### Band gaps for a set of crystals that contain boron

The table below gives the calculated band gaps of 8 crystals that contain boron, obtained with G0W0@HSE06 in VASP. Relaxation of the structures had been done with HSE06 ahead of these runs. The mean atomic mass column is derived from the formula and is not a result of the runs.

| crystal | structure | band gap (eV) | mean atomic mass (u) |
|---|---|---|---|
| InB4Sb4P | I-4 | 1.32 | 68 |
| B2SbAs | Cm | 1.36 | 55 |
| B2SbAs | P3m1 | 1.18 | 55 |
| InBN2 | R3m | 2.31 | 38 |
| Al3B3SbP2N3 | P31m | 1.78 | 28 |
| Al3BP4 | Amm2 | 1.92 | 27 |
| ScBN2 | R3m | 3.97 | 21 |
| Mg3BN3 | P4/mmm | 2.03 | 18 |

Crystals with a larger band gap tend to have a lower mean atomic mass. Not every pair fits. InBN2 has a band gap of 2.31 eV and Al3BP4 one of 1.92 eV, yet the mean atomic mass of InBN2 (38 u) is higher than that of Al3BP4 (27 u). ScBN2 has the largest band gap in the table (3.97 eV), and B2SbAs (P3m1) the smallest band gap (1.18 eV).